### Calculated elastic constant C12 and Fermi velocity of crystals that contain silicon

This table gives calculated values of the elastic constant C12 and Fermi velocity for 6 crystals that contain silicon, with every calculation done in the unnamed plane-wave code at the HSE06 level.

```
crystal                C12 (GPa)  mean Fermi velocity (×10⁵ m/s)
PtRhSi (half-Heusler)      128.9                           11.05
AuSi (NiAs type)           111.8                           10.56
Zn2Si (antifluorite)        59.8                           10.47
CoPtSi (half-Heusler)      134.7                            9.43
Cd2Si (antifluorite)        44.8                            9.37
NiSi2 (fluorite)           142.4                            7.67
```

There is no clear link between the elastic constant C12 and the Fermi velocity in the data collected here. The elastic constant C12 ranges from 44.8 GPa for Cd2Si, which has the lowest elastic constant C12, up to 142.4 GPa for NiSi2, which has the highest elastic constant C12.